## How zirconium-doped crystals compare in substitution energy and change in volume per atom

What follows are the calculated substitution energy and change in volume per atom of 8 zirconium-doped crystals. The method was r2SCAN, and the program was VASP.

| crystal | crystal structure | defect | substitution energy (eV) | change in volume (%) |
|---|---|---|---|---|
| Ti3TaSi4 | Pmmm | Zr-doped, cell of 32 atoms | 0.1 | 1.7 |
| Y4As2S3 | P-6m2 | Zr-doped, cell of 27 atoms | 1.6 | -2.0 |
| TiNbAl5Cu | P4/mmm | Zr-doped, cell of 32 atoms | 0.0 | 1.8 |
| HfTiS4 | Cmmm | Zr-doped, cell of 24 atoms | 0.1 | 0.5 |
| TiPd2 | I4/mmm | Zr-doped, cell of 27 atoms | -0.3 | 1.4 |
| Li | bcc | Zr-doped, cell of 54 atoms | 2.0 | -0.9 |
| Cu2ZnSnS4 | I-42m | Zr-doped, cell of 32 atoms | -0.5 | 3.3 |
| ScP | rock salt | Zr-doped, cell of 32 atoms | 0.1 | -0.4 |

The substitution energy and the change in volume per atom mostly pull in opposite directions. A higher substitution energy usually comes with a smaller change in volume per atom. Zr-doped Ti3TaSi4 and Zr-doped TiPd2 break the pattern. The substitution energy of Zr-doped Ti3TaSi4, 0.1 eV, is higher than the -0.3 eV of Zr-doped TiPd2. Even so, its change in volume per atom is larger: 1.7 % against 1.4 %. The change in volume per atom spans a range from -2.0 % for Zr-doped Y4As2S3 to 3.3 % for Zr-doped Cu2ZnSnS4.

These are neutral defects. The energies take the pure elements as the source and sink of atoms.